## Computed density of states near the Fermi level and change in volume per atom across point defects in crystals that contain vanadium

Calculated with r2SCAN+SOC in the unnamed plane-wave code, the density of states near the Fermi level and change in volume per atom of 12 point defects in crystals that contain vanadium are collected in the table below.

| crystal | crystal structure | defect | DOS within 0.4 eV of the Fermi level (states/eV per atom) | change in volume (%) |
|---|---|---|---|---|
| VSiC2 | P3m1 | 12.5% Bi | 0.37 | 3.81 |
| VB2 | P6/mmm | Hf-doped, cell of 24 atoms | 0.38 | 3.80 |
| VAl3 | I4/mmm | 20% Ta | 0.19 | 1.81 |
| VMoB4 | Pmmm | W-doped, cell of 24 atoms | 0.44 | 1.43 |
| VIr | P4/mmm | W-doped, cell of 32 atoms | 1.00 | 0.65 |
| VIr3 | Cu3Au type | W-doped, cell of 32 atoms | 0.62 | 0.64 |
| VRu | CsCl type | Ti-doped, cell of 32 atoms | 1.50 | 0.49 |
| VCo2WSi2 | Pmc2_1 | 25% Ni | 0.66 | 0.43 |
| V3Si | Pm-3n | As-doped, cell of 32 atoms | 1.15 | 0.28 |
| ZrV2 | cubic Laves | 25% Hf | 1.71 | 0.03 |
| V3Ge | Pm-3n | As-doped, cell of 32 atoms | 1.15 | -0.23 |
| TaV2 | cubic Laves | W-doped, cell of 24 atoms | 1.17 | -0.73 |

The highest density of states near the Fermi level in the table belongs to ZrV2 with 25% Hf (1.71 states/eV per atom), the lowest to VAl3 with 20% Ta (0.19 states/eV per atom). Density of states near the Fermi level and change in volume per atom tend to move in opposite directions here, with some exceptions. One exception: Ti-doped VRu has the higher density of states near the Fermi level (1.50 states/eV per atom against 1.15 states/eV per atom for As-doped V3Ge), yet its change in volume per atom (0.49 %) is larger than that of As-doped V3Ge (-0.23 %).